Computed density and volume per atom of crystals of space group Pm-3n

Using PBE within the unnamed code, we calculated the density and volume per atom of 13 crystals of space group Pm-3n. The results are collected in the table. The mean atomic mass is not a computed quantity but follows directly from the chemical formula.

| crystal | mean atomic mass (u) | density (g/cm³) | volume per atom (Å³) |
|---|---|---|---|
| Be | 9.01 | 1.86 | 8.04 |
| Na | 22.99 | 1.02 | 37.27 |
| BeS3 | 26.30 | 2.97 | 14.72 |
| K | 39.10 | 0.87 | 74.75 |
| Mn | 54.94 | 8.45 | 10.80 |
| Fe | 55.84 | 8.06 | 11.50 |
| Sn3C | 92.04 | 6.64 | 23.03 |
| Mo | 95.95 | 9.94 | 16.03 |
| Nb3Tl | 120.77 | 10.49 | 19.12 |
| ScOs3 | 153.91 | 16.14 | 15.83 |
| Os | 190.23 | 21.43 | 14.74 |
| Pt | 195.08 | 19.97 | 16.22 |
| Tl | 204.38 | 10.63 | 31.91 |

Crystals with a higher density tend to have a higher mean atomic mass. A counterexample is given by Be and K. With a density of 1.86 g/cm³, Be exceeds K (0.87 g/cm³) in this respect, but its mean atomic mass, 9.01 u, is lower than the 39.10 u found for K.

The lower density of K relative to Be, despite its heavier atoms, follows from the volume per atom: 74.75 Å³ for K against 8.04 Å³ for Be. Likewise, Mn does not follow the trend when compared with Sn3C: its density is higher (8.45 g/cm³ against 6.64 g/cm³), whereas its mean atomic mass, at 54.94 u, is lower than the 92.04 u of Sn3C. Density depends on both mean atomic mass and volume per atom. In the case of Sn3C and Mn, the heavier atoms of Sn3C are more than offset by its volume per atom of 23.03 Å³, compared with 10.80 Å³ for Mn, so that Sn3C is the less dense of the two. The density ranges from 0.87 g/cm³ for K to 21.43 g/cm³ for Os. The density of Nb3Tl (10.49 g/cm³) is close to that of Tl (10.63 g/cm³), whereas their mean atomic mass values, 120.77 u and 204.38 u, are distinctly different.